**Films that contain iodine: band gap, mean nearest-neighbour distance and surface energy**

Here we collect 11 films that contain iodine and list their band gap, mean nearest-neighbour distance and surface energy. All values were calculated with PBEsol, using GPAW.

```json
[
  {"crystal": "CsI(110)", "crystal structure": "CsCl type", "film": "12.7 Å", "band gap (eV)": 3.48, "mean nearest-neighbour distance (Å)": 3.864, "surface energy (J/m²)": 0.1},
  {"crystal": "Cs3I2Br(100)", "crystal structure": "Cmmm", "film": "6.3 Å", "band gap (eV)": 3.44, "mean nearest-neighbour distance (Å)": 3.712, "surface energy (J/m²)": 0.1},
  {"crystal": "BaI2(001)", "crystal structure": "Pnma", "film": "21.1 Å", "band gap (eV)": 3.21, "mean nearest-neighbour distance (Å)": 3.448, "surface energy (J/m²)": 0.2},
  {"crystal": "Rb2IBr(110)", "crystal structure": "P4/mmm", "film": "7.1 Å", "band gap (eV)": 4.12, "mean nearest-neighbour distance (Å)": 3.440, "surface energy (J/m²)": 0.1},
  {"crystal": "CsI3(010)", "crystal structure": "Pnma", "film": "17.0 Å", "band gap (eV)": 1.78, "mean nearest-neighbour distance (Å)": 3.130, "surface energy (J/m²)": 0.1},
  {"crystal": "BaZrPI(11-20)", "crystal structure": "R3m", "film": "8.1 Å", "band gap (eV)": 0.00, "mean nearest-neighbour distance (Å)": 2.758, "surface energy (J/m²)": 0.6},
  {"crystal": "SrZrPI(11-20)", "crystal structure": "R3m", "film": "4.0 Å", "band gap (eV)": 0.00, "mean nearest-neighbour distance (Å)": 2.708, "surface energy (J/m²)": 0.7},
  {"crystal": "CuI(110)", "crystal structure": "zinc blende", "film": "10.5 Å", "band gap (eV)": 1.55, "mean nearest-neighbour distance (Å)": 2.541, "surface energy (J/m²)": 0.2},
  {"crystal": "MgZnPI(11-20)", "crystal structure": "P3m1", "film": "6.4 Å", "band gap (eV)": 1.61, "mean nearest-neighbour distance (Å)": 2.402, "surface energy (J/m²)": 0.4},
  {"crystal": "YTi2S4I(101)", "crystal structure": "P4/mmm", "film": "12.4 Å", "band gap (eV)": 0.00, "mean nearest-neighbour distance (Å)": 2.402, "surface energy (J/m²)": 0.3},
  {"crystal": "Co2AsI(11-20)", "crystal structure": "P-6m2", "film": "5.4 Å", "band gap (eV)": 0.00, "mean nearest-neighbour distance (Å)": 2.326, "surface energy (J/m²)": 0.6}
]
```

A larger band gap usually goes with a lower surface energy in this table. This is a tendency, and it has exceptions. BaI2(001) and CsI3(010) run against this: BaI2(001) has the larger band gap (3.21 eV against 1.78 eV), yet its surface energy is higher (0.2 J/m² against 0.1 J/m²). The mean band gap is 0.54 eV for the 3 crystals that contain phosphorus and 2.20 eV for all the others.